## Films with (010) faces: minimum direct gap, ionisation energy and electron affinity

Listed are 10 films with (010) faces together with their minimum direct gap, ionisation energy and electron affinity. The numbers come from calculations with PBE, run in Quantum ESPRESSO 7.5.

```
crystal          crystal structure                     film  minimum direct gap (eV)  ionisation energy (eV)  electron affinity (eV)
Sc5InN6(010)                  Cmmm                   13.7 Å                    0.400                    3.92                   3.523
B2AsN(010)                      Cm                    8.4 Å                    0.898                    5.09                   4.239
AlGaInAs3(010)                   –  10 Å, As at the surface                    0.932                    4.95                   4.144
SiGeSn(010)                     Cm          8.4 Å, H-capped                    1.192                    4.63                   3.573
ZnSb(010)                     Pbca                    3.9 Å                    1.282                    4.59                   3.647
CuAgS(010)                    Cmcm                    3.4 Å                    1.447                    5.21                   4.024
AlBN2(010)                      Cm                    8.2 Å                    2.115                    4.76                   2.725
Mg3Zn3Se5S(010)                 Cm                    6.2 Å                    2.339                    5.93                   3.588
ZrHf3O8(010)                  Immm                    6.9 Å                    4.064                    7.39                   3.325
YTaO4(010)                    C2/c                    5.5 Å                    4.067                    7.07                   3.002
```

The ionisation energy mostly follows the minimum direct gap. Crystals whose minimum direct gap is larger generally show a higher ionisation energy. ZnSb(010) runs against this trend. Its minimum direct gap is larger than that of B2AsN(010) (1.282 eV against 0.898 eV), yet its ionisation energy is lower (4.59 eV against 5.09 eV). Of all entries, ZrHf3O8(010) has the highest ionisation energy (7.39 eV) and Sc5InN6(010) has the lowest ionisation energy (3.92 eV).